A table of band gap and electronic permittivity for crystals of two elements

The band gap and electronic permittivity of 8 crystals of two elements were calculated with r2SCAN in the unnamed code, and the results are collected in the following table. Before these calculations, the structures were relaxed with PBE, a different method. Unlike the other columns, the mean atomic mass needs no calculation of this kind, since it follows from the formula.

| crystal | structure | band gap (eV) | mean atomic mass (u) | electronic relative permittivity |
|---|---|---|---|---|
| AlSb | zinc blende | 1.5 | 74 | 10.36 |
| GaN | wurtzite | 2.1 | 42 | 5.59 |
| RbAu | CsCl type | 0.7 | 141 | 4.98 |
| Ge3N4 | P31c | 2.4 | 39 | 4.93 |
| Si3N4 | I-43d | 4.6 | 20 | 4.41 |
| AlN | wurtzite | 4.7 | 20 | 4.24 |
| CaH2 | Pnma | 3.5 | 14 | 4.09 |
| Si3N4 | P6_3/m | 4.9 | 20 | 4.04 |

As a rule, though not without exceptions, a larger band gap goes together with a lower electronic permittivity in this table. One exception is AlSb compared with RbAu. Its band gap of 1.5 eV exceeds the 0.7 eV of RbAu, while its electronic permittivity of 10.36 is higher than the 4.98 of RbAu. Of all the crystals in the table, Si3N4 (P6_3/m) has the largest band gap, 4.9 eV, and RbAu the smallest, 0.7 eV.